# Progress table: density of states near the Fermi level, mean nearest-neighbour distance and formation energy of crystals of space group Pnma

I have now computed density of states near the Fermi level, mean nearest-neighbour distance and formation energy for 6 crystals of space group Pnma with PBE, running the unnamed code, and the results are collected in the following table. The mean atomic mass in the table is not a calculated result. It follows directly from the formula of each crystal.

| crystal | DOS within 0.2 eV of the Fermi level (states/eV per atom) | mean atomic mass (u) | mean nearest-neighbour distance (Å) | formation energy (eV/atom) |
|---|---|---|---|---|
| HfSi | 0.220 | 103.29 | 2.5916 | -0.813 |
| PtSi | 0.238 | 111.58 | 2.4376 | -0.666 |
| TiSi | 0.311 | 37.98 | 2.4874 | -0.774 |
| NiGe | 0.326 | 65.66 | 2.3532 | -0.306 |
| WP | 0.416 | 107.41 | 2.4740 | -0.391 |
| TiSe | 0.579 | 63.42 | 2.5411 | -1.118 |

On the whole, a smaller mean nearest-neighbour distance is mostly found in the crystals whose formation energy is higher. I note an exception in HfSi compared with TiSe: its formation energy is higher (-0.813 eV/atom versus -1.118 eV/atom), while its mean nearest-neighbour distance is larger (2.5916 Å versus 2.5411 Å). Of the crystals in the table, NiGe has the highest formation energy (-0.306 eV/atom) and TiSe the lowest formation energy (-1.118 eV/atom).